Results for crystals of space group R3m: density of states near the Fermi level and lattice parameter a

Below are the density of states near the Fermi level and lattice parameter a of 11 crystals of space group R3m. All values were calculated with rev-vdW-DF2 using Quantum ESPRESSO.

```
crystal      DOS within 0.2 eV of the Fermi level (states/eV per atom)  a (Å)
ZrSi4Ge4C                                                        0.468  3.734
Si3Sn2Pb2C3                                                      0.329  3.248
In4GeC2                                                          0.317  3.575
GaGe2BiTe5                                                       0.315  4.190
Si4GeC3                                                          0.247  3.049
Al4SnC2                                                          0.227  3.261
Sc2GeTe4                                                         0.221  4.077
ScGeSbTe4                                                        0.115  4.189
SnP                                                              0.088  3.955
GeP                                                              0.073  3.649
ScAuIN                                                           0.037  3.626
```

With 0.468 states/eV per atom, ZrSi4Ge4C has the highest density of states near the Fermi level listed, while ScAuIN has the lowest at 0.037 states/eV per atom. There is no clear link between lattice parameter a and density of states near the Fermi level among these crystals. Density of states near the Fermi level averages 0.318 states/eV per atom among the 5 crystals that contain carbon and 0.141 states/eV per atom among the others. Calculations of this kind do not show whether all of these crystals can be made, and some of them exist only on paper.